Worked example: elastic constant C12, Young's modulus and Debye temperature of crystals of two elements

This table gives calculated values of elastic constant C12, Young's modulus and Debye temperature for 12 crystals of two elements. The calculations were done with optB88-vdW in CP2K 2026.2.

| crystal | structure | C12 (GPa) | Young's modulus (GPa) | elastic Debye temperature (K) |
|---|---|---|---|---|
| NbN | rock salt | 132.8 | 334 | 594.0 |
| TaP | WC type | 115.9 | 309 | 441.1 |
| ZrN | rock salt | 114.8 | 367 | 648.8 |
| GaN | wurtzite | 112.8 | 254 | 603.2 |
| Zr2Pd | I4/mmm | 93.7 | 127 | 300.5 |
| OsO3 | ReO3 type | 58.4 | 308 | 562.1 |
| PdP2 | Pa-3 | 50.2 | 218 | 511.6 |
| TaSi | rock salt | 45.0 | 190 | 346.4 |
| GaAs | zinc blende | 41.2 | 93 | 313.7 |
| MgS | rock salt | 35.7 | 143 | 603.6 |
| LaB6 | Pm-3m | 29.5 | 308 | 788.7 |
| LuS | rock salt | 26.5 | 126 | 287.8 |

The elastic constant C12 ranges from 26.5 GPa for LuS up to 132.8 GPa for NbN. There is a tendency here: the higher the elastic constant C12, the higher the Young's modulus. It does not hold for every pair. Not every pair follows this. The Young's modulus of Zr2Pd (127 GPa) is lower than that of LaB6 (308 GPa), even though Zr2Pd has a higher elastic constant C12, 93.7 GPa against 29.5 GPa. Although ZrN and GaN are almost level in elastic constant C12 (114.8 GPa against 112.8 GPa), the Young's modulus of ZrN is 367 GPa and that of GaN is 254 GPa.